The table below gives minimum direct gap, density and mean nearest-neighbour distance for 11 crystals that contain tin. All values were obtained from HSE06 calculations carried out in the unnamed plane-wave code.

```
crystal       structure  minimum direct gap (eV)  density (g/cm³)  mean nearest-neighbour distance (Å)
TiSnO4       P2_12_12_1                      4.4            5.486                                 1.94
Zn2GeSnAs4          I-4                      0.8            5.348                                 2.48
SrSnO3             R-3c                      3.7            6.398                                 2.14
Cd2SnO4            Pbam                      2.1            7.633                                 2.12
Cd2Sn2AsP3           C2                      0.9            4.996                                 2.55
SiSn               P3m1                      0.9            4.497                                 2.60
CdCu2SnSe3S          Cm                      0.8            5.431                                 2.42
Mg2GeSnS6            R3                      2.3            3.609                                 2.44
HfSnO4           I4_1md                      4.1            8.104                                 2.07
Ag2SnSeS2        Cmc2_1                      1.1            5.098                                 2.47
TiSnO4           I4_1md                      3.5            5.712                                 1.96
```

Crystals with a larger mean nearest-neighbour distance tend to have a lower density, although the trend is not strict. Compared with TiSnO4 (P2_12_12_1), Cd2SnO4 has a larger mean nearest-neighbour distance (2.12 Å versus 1.94 Å) but a density that is higher (7.633 g/cm³ versus 5.486 g/cm³), contrary to the general tendency. The same kind of deviation appears for Zn2GeSnAs4 relative to Mg2GeSnS6, since Zn2GeSnAs4 combines a larger mean nearest-neighbour distance (2.48 Å, compared with 2.44 Å) with a higher density (5.348 g/cm³, compared with 3.609 g/cm³).